## Crystals that contain tin: basal-plane Drude plasma energy, density and mean nearest-neighbour distance

The basal-plane Drude plasma energy, density and mean nearest-neighbour distance shown for these 12 crystals that contain tin come from PBEsol calculations run in VASP 6.6.1.

```
crystal   structure  basal-plane Drude plasma energy (eV)  density (g/cm³)  mean nearest-neighbour distance (Å)
CoSn         P6/mmm                                  1.85            8.999                               2.5781
InNi3Sn2     P6/mmm                                  3.08            8.708                               2.6016
ScHfSn       P4/nmm                                  3.47            8.382                               2.9695
Ni3AuSn2     P6/mmm                                  3.59           10.322                               2.5824
CoSn2        I4/mcm                                  4.89            9.249                               2.7018
NaSiSn       P4/nmm                                  6.39            3.605                               2.8502
IrSn      NiAs type                                  6.80           13.433                               2.6917
RhSn      NiAs type                                  6.90            9.800                               2.6655
AuPdSn2       P-3m1                                  7.22           10.763                               2.7504
Sn2O      CdI2 type                                  8.40            7.451                               2.4796
Cu2Sn        P4/nmm                                  8.40            8.813                               2.5582
CuSn3        P4/mmm                                  9.49            7.860                               2.9433
```

In this table, the density and the basal-plane Drude plasma energy show no clear relation. The density hardly separates InNi3Sn2 from Cu2Sn (8.708 g/cm³ against 8.813 g/cm³), while the basal-plane Drude plasma energy does (3.08 eV against 8.40 eV). The highest basal-plane Drude plasma energy is found for CuSn3 and the lowest for CoSn, with 9.49 eV and 1.85 eV.